# Calculated density, mean nearest-neighbour distance and formation energy of crystals that contain sodium

We calculate the density, mean nearest-neighbour distance and formation energy of 11 crystals that contain sodium with MACE-MPA-0 in MACE 0.3.16, and the table below gives the results.

| crystal | structure | density (g/cm³) | mean nearest-neighbour distance (Å) | formation energy (eV/atom) |
|---|---|---|---|---|
| NaZnSb | P4/nmm | 4.59 | 2.951 | -0.3221 |
| NaLiSb2Se4 | P2_1/m | 4.77 | 2.744 | -0.6317 |
| NaW2S4 | P2/m | 6.45 | 2.493 | -0.6329 |
| NaAuO2 | Cmcm | 6.57 | 2.123 | -0.8752 |
| NaCrS2 | P-3m1 | 3.15 | 2.549 | -0.9299 |
| KNaSe | half-Heusler | 2.38 | 3.173 | -1.0494 |
| NaCuCl2 | P3m1 | 2.64 | 2.447 | -1.1334 |
| Ba2NaCu2AgO4 | P-1 | 5.22 | 2.069 | -1.5034 |
| NaLaRu2O6 | Amm2 | 6.33 | 2.096 | -1.8133 |
| Na2ScTa2O8 | P4/mmm | 4.91 | 2.196 | -2.3782 |
| NaTaGeO5 | C2/c | 5.48 | 1.892 | -2.4662 |

The mean nearest-neighbour distance is largest for KNaSe, at 3.173 Å, and smallest for NaTaGeO5, at 1.892 Å. We see formation energy and mean nearest-neighbour distance move together in most rows: a crystal with a higher formation energy usually has a larger mean nearest-neighbour distance. NaW2S4 and KNaSe go against this tendency: NaW2S4 has the higher formation energy (-0.6329 eV/atom against -1.0494 eV/atom), yet its mean nearest-neighbour distance is smaller, 2.493 Å against 3.173 Å.